### Crystals of three elements compared by formation energy and band gap

Here are 10 crystals of three elements, with their formation energy and band gap as calculated with PBE using Quantum ESPRESSO. Of all the numbers in the table, only the mean atomic mass is fixed by the formula instead of calculated.

| crystal | formation energy (eV/atom) | band gap (eV) | mean atomic mass (u) |
|---|---|---|---|
| Ca3PbF8 (Cmmm) | -3.528 | 5.1 | 40 |
| AlGaO3 (R3c) | -2.372 | 3.6 | 29 |
| MgZn4O5 (I-4m2) | -1.651 | 1.1 | 37 |
| HfNb2C3 (C2/m) | -0.754 | 0.0 | 67 |
| Zn5TeS4 (I-4m2) | -0.705 | 0.9 | 58 |
| Co7AgO8 (R-3m) | -0.542 | 0.0 | 41 |
| Al4SbAs3 (Pmm2) | -0.390 | 0.8 | 57 |
| ZnHg5S6 (Pm) | -0.251 | 0.0 | 105 |
| In7Sb5As2 (R3m) | -0.135 | 0.0 | 112 |
| Al3Sb2P (I4/mmm) | -0.019 | 0.0 | 59 |

As a rule, the formation energy falls as the band gap rises in this table. Not every pair fits. With a band gap of 0.8 eV, Al4SbAs3 is ahead of HfNb2C3 at 0.0 eV, but its formation energy of -0.390 eV/atom is higher than the -0.754 eV/atom of HfNb2C3.